The table below lists the basal-plane lattice thermal conductivity at 300 K and volume per atom of 11 crystals of space group R3m, all of which were calculated with PET-MAD-S 1.6 in UPET 0.3.1.

| crystal | basal-plane lattice thermal conductivity at 300 K (W/(m K)) | volume per atom (Å³) |
|---|---|---|
| B2SbAs | 305.7 | 15.87 |
| MgZnO2 | 49.4 | 11.81 |
| Al3Ga2As3P2 | 42.1 | 21.86 |
| Si3Ge4Sn | 38.9 | 23.12 |
| Al2GaIn2P5 | 38.3 | 22.49 |
| AlGa4As2P3 | 33.7 | 21.30 |
| Al3In2As3P2 | 27.1 | 24.03 |
| Ga7Sb6As | 23.5 | 28.03 |
| Al3GaInSb5 | 20.3 | 30.46 |
| Ge5Sn3 | 11.4 | 27.64 |
| In7Sb6As | 10.9 | 33.98 |

Within the table, B2SbAs has the highest basal-plane lattice thermal conductivity at 300 K, at 305.7 W/(m K), while In7Sb6As has the lowest, at 10.9 W/(m K). A general tendency emerges from the data, in that a smaller volume per atom is usually found in crystals with a higher basal-plane lattice thermal conductivity at 300 K. An exception to the trend appears when Si3Ge4Sn is compared with AlGa4As2P3. The basal-plane lattice thermal conductivity at 300 K of Si3Ge4Sn, 38.9 W/(m K), is higher than that of AlGa4As2P3, 33.7 W/(m K), and still its volume per atom is larger, 23.12 Å³ against 21.30 Å³.